## Results for crystals that contain nitrogen: band gaps

With PBEsol in Quantum ESPRESSO, the band gaps were calculated for 18 crystals that contain nitrogen, and the table collects the results. The crystal structures had been relaxed beforehand with PBE. No calculation is needed for the mean atomic mass, which follows from the formula.

| crystal | band gap (eV) | mean atomic mass (u) |
|---|---|---|
| Hf5SnN8 (F-43m) | 0.870 | 80 |
| Al7InP4N4 (Cm) | 0.281 | 30 |
| GaInN2 (R-3m) | 0.171 | 53 |
| ZrNb2WN4 (Cm) | 0.000 | 65 |
| Ta3Cr3W2N4 (P4mm) | 0.000 | 94 |
| BaSrCa2N2Cl2 (R3m) | 1.502 | 51 |
| InN (rock salt) | 0.000 | 64 |
| InAlN2 (Pna2_1) | 1.435 | 42 |
| Hf3W2MoN6 (P3) | 0.000 | 90 |
| InAlN2 (I-42d) | 1.212 | 42 |
| Si5PbN8 (R-3m) | 0.849 | 33 |
| Y5GaN6 (Cm) | 0.972 | 50 |
| NaCNO (R3m) | 4.373 | 16 |
| Si2N2O (Cmc2_1) | 4.838 | 20 |
| HfSi5N8 (R-3m) | 1.824 | 31 |
| YSc2AlGa2N6 (Pmm2) | 1.016 | 36 |
| ZrN (rock salt) | 0.000 | 53 |
| YAlN2 (R-3m) | 0.626 | 36 |

The 3 crystals that contain silicon have a mean band gap of 2.504 eV, the others one of 0.831 eV. As a tendency, crystals whose band gap is larger have a lower mean atomic mass. The tendency does not hold for BaSrCa2N2Cl2 and Al7InP4N4: the band gap of BaSrCa2N2Cl2 is larger (1.502 eV against 0.281 eV), but its mean atomic mass, 51 u, is higher than that of Al7InP4N4, 30 u.

Measured band gaps are usually larger than those obtained with PBEsol. Whether every one of these crystals can be made is not settled by such calculations. Some exist only on paper.